The values in the following table, the bulk modulus and elastic constant C44 of 12 crystals of two elements, were obtained from PW91 calculations in GPAW.

| crystal | bulk modulus (GPa) | C44 (GPa) |
|---|---|---|
| Li3Pb (Fm-3m) | 26 | 31.9 |
| CdTe (wurtzite) | 36 | 11.3 |
| CdSe (wurtzite) | 46 | 12.9 |
| GaSb (zinc blende) | 46 | 36.2 |
| YPb3 (Cu3Au type) | 50 | 18.1 |
| ZnSe (zinc blende) | 58 | 37.8 |
| GaAs (zinc blende) | 63 | 50.4 |
| HgO (zinc blende) | 82 | 8.9 |
| NiSi2 (fluorite) | 143 | 67.0 |
| GaN (wurtzite) | 185 | 85.8 |
| NiMo3 (Cu3Au type) | 240 | 133.6 |
| PtMo3 (Cu3Au type) | 260 | 169.0 |

The bulk modulus ranges from 26 GPa for Li3Pb up to 260 GPa for PtMo3. Crystals with a higher elastic constant C44 tend to have a higher bulk modulus as well. One exception is GaSb, which has a higher elastic constant C44 than HgO (36.2 GPa against 8.9 GPa) but a lower bulk modulus (46 GPa against 82 GPa).